The table below lists the calculated bulk modulus and Young's modulus of 9 crystals of space group P4/nmm, obtained with PET-MAD-S 1.6 in UPET.

| crystal | bulk modulus (GPa) | Young's modulus (GPa) |
|---|---|---|
| SrCdF4 | 89.99 | 70.43 |
| NaMgSb | 29.00 | 54.30 |
| NaMgP | 41.92 | 86.29 |
| Li4Ag2BiSb | 36.83 | 41.49 |
| NaMgAs | 37.15 | 60.36 |
| LaTeF | 70.60 | 77.98 |
| SrSiN2 | 148.06 | 218.24 |
| NaMgBi | 27.32 | 44.56 |
| CaCdBiF | 46.93 | 53.14 |

At one end of the range sits SrSiN2, with a bulk modulus of 148.06 GPa. At the other end is NaMgBi, with 27.32 GPa. The bulk modulus and the Young's modulus tend to rise together, with a higher bulk modulus generally accompanied by a higher Young's modulus.

SrCdF4 does not fit this tendency: its bulk modulus is higher than that of NaMgP (89.99 GPa against 41.92 GPa), yet its Young's modulus is lower (70.43 GPa against 86.29 GPa). The tendency fails for CaCdBiF and NaMgAs too. Here CaCdBiF is the one with the higher bulk modulus, 46.93 GPa as opposed to 37.15 GPa, while its Young's modulus is lower than that of NaMgAs (53.14 GPa and 60.36 GPa). On average, the bulk modulus comes to 33.85 GPa for the 4 crystals that contain sodium and to 78.48 GPa for the others.